## Summary of densities in crystals that contain scandium

For 10 crystals that contain scandium, densities were calculated with PBE in Quantum ESPRESSO 7.5 and are tabulated below. The mean atomic mass is taken from the formula rather than computed.

```
crystal,structure,density (g/cm³),mean atomic mass (u)
Sc3Ga2N5,Immm,5.289,34.4
Sc5Ge3,P6_3/mcm,4.526,55.3
YScSiGeO7,P1,4.035,31.5
ScAlInN3,I4mm,5.664,38.1
ScZr3Si4,Imm2,5.035,53.9
NaScSe2,R-3m,4.003,56.5
Sc2ZnSe4,spinel,4.617,67.3
LuScN2,P4/mmm,8.302,62.0
Sc5Si3,P6_3/mcm,3.262,38.6
CsK2ScV2O8,P-3m1,3.473,34.7
```

The highest density belongs to LuScN2 (8.302 g/cm³), the lowest to Sc5Si3 (3.262 g/cm³). The mean atomic mass and the density show no clear relation in this table. Similar mean atomic mass, different density: ScAlInN3 has 38.1 u and 5.664 g/cm³, Sc5Si3 has 38.6 u and 3.262 g/cm³.